# Change in volume per atom, substitution energy and distance to the site's neighbours of cadmium-doped crystals

Using VASP 6.6.1 at the PBE level, the change in volume per atom, substitution energy and distance to the site's neighbours were computed for 12 cadmium-doped crystals, and the table below reports them.

| crystal | crystal structure | defect | change in volume (%) | substitution energy (eV) | mean distance to neighbours (Å) |
|---|---|---|---|---|---|
| LuInAu2 | Heusler | Cd-doped, cell of 32 atoms | −0.14 | 0.0 | 2.9907 |
| MgAg | CsCl type | Cd-doped, cell of 32 atoms | 0.26 | 0.3 | 2.9287 |
| AlGa2Sb3 | P3m1 | Cd-doped, cell of 36 atoms | 0.70 | 0.6 | 2.8022 |
| Al3NiCu | P3m1 | Cd-doped, cell of 30 atoms | 1.41 | 0.9 | 2.7550 |
| AlInS3 | R3c | Cd-doped, cell of 30 atoms | 0.03 | 1.3 | 2.6898 |
| GaIn2As2P | Imm2 | Cd-doped, cell of 30 atoms | −0.69 | 0.8 | 2.6322 |
| AlIn2As2P | P3m1 | Cd-doped, cell of 24 atoms | −0.32 | 0.8 | 2.5971 |
| Al2AsP | P-4m2 | Cd-doped, cell of 32 atoms | 1.29 | 1.8 | 2.5875 |
| Cu2ZnSnS4 | I-4 | Cd-doped, cell of 32 atoms | 3.29 | 0.2 | 2.5437 |
| GaP | R3m | Cd-doped, +1.6% biaxial strain in the (111) plane, cell of 32 atoms | 0.52 | 1.4 | 2.5356 |
| Sc3InN4 | Pmmm | Cd-doped, cell of 32 atoms | 0.35 | 1.6 | 2.3773 |
| Al5Ga2InN8 | P-42m | Cd-doped, cell of 32 atoms | 2.91 | 5.8 | 2.1825 |

Looking at the substitution energy column, Cd-doped Al5Ga2InN8 stands at the top with 5.8 eV, whereas Cd-doped LuInAu2, at 0.0 eV, has the lowest substitution energy of the table. In general, a larger distance to the site's neighbours goes along with a lower substitution energy in these crystals, with some exceptions. One exception is Cd-doped Al3NiCu compared with Cd-doped Cu2ZnSnS4. Although the distance to the site's neighbours of Cd-doped Al3NiCu is larger, at 2.7550 Å against 2.5437 Å, its substitution energy of 0.9 eV is higher than the 0.2 eV of Cd-doped Cu2ZnSnS4.

The defects are neutral, and their energies refer to atoms exchanged with the pure elements.